**Shear modulus and elastic constant C33 of crystals of space group P-3m1 from calculation**

The shear modulus and elastic constant C33 shown in the table for 12 crystals of space group P-3m1 are not measured but computed, using SevenNet-0 as implemented in SevenNet.

| crystal | shear modulus (GPa) | C33 (GPa) |
|---|---|---|
| Na5LiF6 | 25.71 | 88.2 |
| LaScAl2O6 | 63.53 | 273.3 |
| NbAl4C4 | 86.89 | 310.5 |
| ZrHfW2N4 | 98.67 | 682.2 |
| GaInCu2O4 | 31.35 | 380.6 |
| CrMoC2 | 90.65 | 598.2 |
| SnPb2S3 | 21.39 | 65.0 |
| ScAl2InO6 | 85.24 | 293.0 |
| HfNbN2 | 103.11 | 512.0 |
| Mn3CdTe4 | 7.78 | 42.0 |
| Mg3SO2 | 53.22 | 185.8 |
| Al2Co | 29.57 | 262.6 |

The shear modulus ranges from 7.78 GPa for Mn3CdTe4 up to 103.11 GPa for HfNbN2, so these two crystals mark the lowest and the highest shear modulus in the table. A general trend links the two properties, in that a higher elastic constant C33 usually comes with a higher shear modulus. A counterexample is provided by GaInCu2O4, whose elastic constant C33 of 380.6 GPa is higher than the 273.3 GPa of LaScAl2O6, while its shear modulus (31.35 GPa) is nevertheless lower than the 63.53 GPa of LaScAl2O6. A calculation of this sort does not establish that a crystal can be made, and some of the crystals considered here exist only on paper.